Crystals that contain nitrogen compared by density, volume per atom and band gap

The table below lists the density, volume per atom and band gap of 6 crystals that contain nitrogen, all calculated with LDA in CP2K 2026.2. Band gaps from LDA tend to come out smaller than measured values. Not all of these crystals need be possible to make. The calculations do not settle that question, and some entries exist only on paper.

```
crystal            density (g/cm³)  volume per atom (Å³)  band gap (eV)
Al2Ga3Sb2N3 (R3m)              5.5                 16.51           0.00
YAl3N4 (P3m1)                  4.0                 11.79           2.47
Sc4GaN5 (C2/m)                 5.0                 10.59           0.28
GaBSbN (P3m1)                  5.7                 15.79           0.00
YAl4BN6 (P3m1)                 3.9                 10.47           2.03
Al4InBN6 (P3m1)                4.3                 10.24           1.29
```

Split the table into the 3 crystals that contain gallium and the rest. The mean band gap is 0.09 eV in the first group and 1.93 eV in the second. Crystals with a larger band gap mostly have a lower density, although this is a tendency rather than a strict rule. Compare YAl3N4 with YAl4BN6. Although YAl3N4 has the larger band gap of the two (2.47 eV against 2.03 eV), its density of 4.0 g/cm³ is higher than the 3.9 g/cm³ of YAl4BN6.